Calculations with SevenNet-l3i5+D3(BJ) in SevenNet 0.13.0 gave the elastic constant C12, Young's modulus and longitudinal speed of sound shown here. The table contains 7 crystals that contain zinc.

| crystal | structure | C12 (GPa) | Young's modulus (GPa) | longitudinal speed of sound (km/s) |
|---|---|---|---|---|
| ZnCd3Te2Se2 | P3m1 | 40.58 | 34 | 3.3 |
| ZnPbP2 | I-42d | 44.29 | 59 | 3.8 |
| Zn2AlAgS4 | I-42m | 68.35 | 62 | 5.1 |
| ZnGaTlO4 | R3m | 120.50 | 116 | 5.2 |
| HfZn2PbO6 | R3 | 132.42 | 151 | 5.2 |
| Zn2AlIn3O8 | R-3m | 117.31 | 168 | 6.3 |
| ZrTiZn2O6 | R3 | 160.89 | 169 | 7.0 |

The Young's modulus ranges from 34 GPa for ZnCd3Te2Se2 to 169 GPa for ZrTiZn2O6. A higher Young's modulus tends to go with a higher longitudinal speed of sound. The rule does not hold for every pair.